Computed values of elastic constant C11, elastic constant C44 and Young's modulus for crystals that contain bromine

For 12 crystals that contain bromine, the elastic constant C11, elastic constant C44 and Young's modulus were calculated with PBEsol, using VASP, and the results are collected in the following table.

<table>
<tr><th>crystal</th><th>C11 (GPa)</th><th>C44 (GPa)</th><th>Young's modulus (GPa)</th></tr>
<tr><td>CaBr2 (fluorite)</td><td>81.2</td><td>3.50</td><td>29</td></tr>
<tr><td>Ca2PBr (R-3m)</td><td>78.9</td><td>20.99</td><td>59</td></tr>
<tr><td>CsGeBr3 (cubic perovskite)</td><td>58.2</td><td>10.65</td><td>37</td></tr>
<tr><td>K2Na2Br2O (I4/mmm)</td><td>37.8</td><td>8.05</td><td>25</td></tr>
<tr><td>Cs2NaYBr6 (Fm-3m)</td><td>36.8</td><td>6.83</td><td>24</td></tr>
<tr><td>Cs3I2Br (P4/mmm)</td><td>26.7</td><td>6.75</td><td>20</td></tr>
<tr><td>InBr (CsCl type)</td><td>38.8</td><td>8.98</td><td>24</td></tr>
<tr><td>K2SeBr6 (Fm-3m)</td><td>22.0</td><td>9.41</td><td>19</td></tr>
<tr><td>La2Br3Cl3 (P-6)</td><td>48.3</td><td>25.10</td><td>46</td></tr>
<tr><td>In3IBr2 (P-6m2)</td><td>18.9</td><td>12.04</td><td>13</td></tr>
<tr><td>AgBr (rock salt)</td><td>78.1</td><td>6.82</td><td>29</td></tr>
<tr><td>Na3LiBr4 (P-43m)</td><td>17.6</td><td>4.04</td><td>7</td></tr>
</table>

Of the crystals listed, Ca2PBr has the highest Young's modulus (59 GPa), while Na3LiBr4 has the lowest Young's modulus (7 GPa). Crystals with a higher Young's modulus are generally found to have a higher elastic constant C11 as well, although the trend is not followed in every case. If La2Br3Cl3 is compared with CaBr2, the tendency is seen to be reversed. The Young's modulus of La2Br3Cl3 (46 GPa) is higher than that of CaBr2 (29 GPa), whereas its elastic constant C11 (48.3 GPa) is lower than that of CaBr2 (81.2 GPa).